# Calculated Young's modulus and phonon-limited resistivity at 300 K of crystals of space group F-43m

This table holds Young's modulus and phonon-limited resistivity at 300 K for 14 crystals of space group F-43m. The calculations used PBEsol as implemented in the unnamed code.

```
crystal   Young's modulus (GPa)  resistivity from phonons at 300 K (μΩ cm)
TaRuWMo                   320.3                                         41
TiIrWMo                   319.2                                         46
TaWMo2                    314.7                                          5
TiNbRuMo                  257.4                                         16
NbVMo2                    222.7                                          6
TiNiWMo                   204.8                                         48
TiAlNiCu                  179.2                                         34
TiNbMo2                   162.1                                         11
AlCu2Ru                   162.1                                          9
TiAlCuIr                  156.7                                         72
TiCu4Ru                   149.8                                         72
InCu4Pd                   127.4                                         14
InCu4Ag                   117.8                                          8
Li2ZnAl                    95.4                                          6
```

In this set, the Young's modulus does not follow the phonon-limited resistivity at 300 K in any clear way. Crystals that contain titanium (7 of them) average 43 μΩ cm in phonon-limited resistivity at 300 K, the rest 13 μΩ cm. Whether every crystal here can be made is not clear from these calculations. Some are hypothetical.